We calculated the band gap and effective electron mass of 6 crystals of four elements with MS-PBEl in VASP 6.6.1, and the table collects the results. The structures used here had first been relaxed with HSE06. The mean atomic mass needs no calculation beyond the formula itself.

```
crystal      structure  mean atomic mass (u)  band gap (eV)  electron mass (mₑ)
La2ScInO6          R-3                  53.4           4.74                3.31
CdAg2SiTe4       I-42m                 108.3           0.52                0.08
CdHgC2N4         P-3m1                  49.1           1.13                0.97
La2TiInO6          R-3                  53.7           0.68                1.63
Zn4BeTe2Se3       Imm2                  76.3           1.46                0.13
AlGaInSb3           Cm                  96.1           0.46                0.03
```

Among these crystals, AlGaInSb3 has the smallest effective electron mass, 0.03 mₑ, while that of La2ScInO6 is largest, 3.31 mₑ. Comparing any two crystals, the one with the larger effective electron mass usually has the larger band gap too. La2TiInO6 and Zn4BeTe2Se3 go against this tendency: La2TiInO6 has the larger effective electron mass (1.63 mₑ against 0.13 mₑ), yet its band gap, 0.68 eV, is smaller than that of Zn4BeTe2Se3, 1.46 eV.